## Crystals of four elements: density of states near the Fermi level, density and mean nearest-neighbour distance

PBEsol calculations in Quantum ESPRESSO supply the density of states near the Fermi level, density and mean nearest-neighbour distance for the 8 crystals of four elements of this table.

| crystal | DOS within 0.2 eV of the Fermi level (states/eV per atom) | density (g/cm³) | mean nearest-neighbour distance (Å) |
|---|---|---|---|
| Ti3VSi2Ge2 (Pm) | 0.53 | 5.6 | 2.48 |
| ZrTiWSi6 (P2) | 0.25 | 6.3 | 2.55 |
| GaIn2SbN2 (Imm2) | 0.16 | 6.7 | 2.15 |
| ZnPbPN (P3m1) | 0.35 | 7.0 | 2.16 |
| Zr2NbCN2 (Imm2) | 0.33 | 7.5 | 2.23 |
| NbCrW2C4 (Pmm2) | 0.37 | 11.6 | 2.13 |
| TaW3Si3Ge (Pmm2) | 0.52 | 12.4 | 2.61 |
| Hf2Ta2NbC5 (R-3m) | 0.27 | 12.7 | 2.24 |

Sorting the table by density of states near the Fermi level leaves the mean nearest-neighbour distance without a clear pattern. The highest density of states near the Fermi level is found for Ti3VSi2Ge2 and the lowest for GaIn2SbN2, with 0.53 states/eV per atom and 0.16 states/eV per atom. These calculations say nothing about whether every crystal listed can be made, and some are known only on paper.